Table of bulk modulus, shear modulus and band gap for crystals that contain magnesium

For 10 crystals that contain magnesium, the bulk modulus, shear modulus and band gap given here were calculated with r2SCAN, using the unnamed plane-wave code.

| crystal | structure | bulk modulus (GPa) | shear modulus (GPa) | band gap (eV) |
|---|---|---|---|---|
| LiMgBi | P4/nmm | 37.46 | 23.59 | 0.0 |
| MgCdS2 | P-3m1 | 79.80 | 29.95 | 1.9 |
| Mg3P2 | P-3m1 | 65.69 | 30.35 | 1.6 |
| MgZnO2 | P-4m2 | 136.87 | 45.89 | 2.5 |
| Mg5ZnSe6 | P4/mmm | 68.03 | 46.10 | 1.1 |
| Y3MgN | Pm-3m | 75.19 | 51.23 | 0.0 |
| MgS | rock salt | 79.86 | 57.55 | 3.5 |
| Mg2Be9Ga | P-62m | 85.40 | 62.21 | 0.0 |
| MgCo2O4 | spinel | 215.51 | 83.56 | 1.8 |
| MgAl3B8 | Pmmm | 190.21 | 109.29 | 0.0 |

In this table, the bulk modulus and the band gap show no clear relation to each other. MgCdS2 and MgS differ little in bulk modulus (79.80 GPa and 79.86 GPa) but clearly in band gap (1.9 eV and 3.5 eV).